### Table of formation energy and maximum zone-centre phonon frequency without LO shift for crystals that contain germanium

The formation energy and maximum zone-centre phonon frequency without LO shift in the following table are calculated values. They were obtained with SevenNet-0 in SevenNet for 12 crystals that contain germanium. You do not need a calculation for the mean atomic mass: it is determined by the formula alone.

| crystal | mean atomic mass (u) | formation energy (eV/atom) | max. phonon at Γ, no LO shift (cm⁻¹) |
|---|---|---|---|
| GeSn4C3 (P-43m) | 72.9 | 0.7863 | 530.21 |
| MgMnGe2N4 (Cm) | 35.1 | −0.0892 | 745.06 |
| V5W3Ge (Fmm2) | 97.7 | −0.1748 | 226.12 |
| W3Si4Ge2 (Fmm2) | 89.9 | −0.2644 | 310.52 |
| CsLaAl2Ge2 (Pmm2) | 78.5 | −0.2787 | 316.36 |
| Ta2NbGe6 (C222) | 99.0 | −0.2934 | 222.11 |
| HfNiGe2 (Pmn2_1) | 95.6 | −0.4360 | 276.12 |
| NiPdSiGe (Pm) | 66.5 | −0.4684 | 340.95 |
| ZrNiGe2 (Pmn2_1) | 73.8 | −0.4917 | 280.95 |
| Pt8Si7Ge (Pm) | 114.4 | −0.6559 | 352.66 |
| La3Ge2N3O4 (I-4m2) | 55.7 | −1.8397 | 777.89 |
| Mg2SiGeO6 (Cc) | 24.5 | −2.5032 | 987.29 |

The maximum zone-centre phonon frequency without LO shift and the mean atomic mass tend to move in opposite directions in this table, although not every pair of crystals follows the pattern. One exception is Pt8Si7Ge, whose maximum zone-centre phonon frequency without LO shift of 352.66 cm⁻¹ is higher than the 280.95 cm⁻¹ of ZrNiGe2, whilst its mean atomic mass, 114.4 u, is higher than 73.8 u. Of all crystals in the table, Mg2SiGeO6 has the highest maximum zone-centre phonon frequency without LO shift (987.29 cm⁻¹), and Ta2NbGe6 has the lowest maximum zone-centre phonon frequency without LO shift (222.11 cm⁻¹).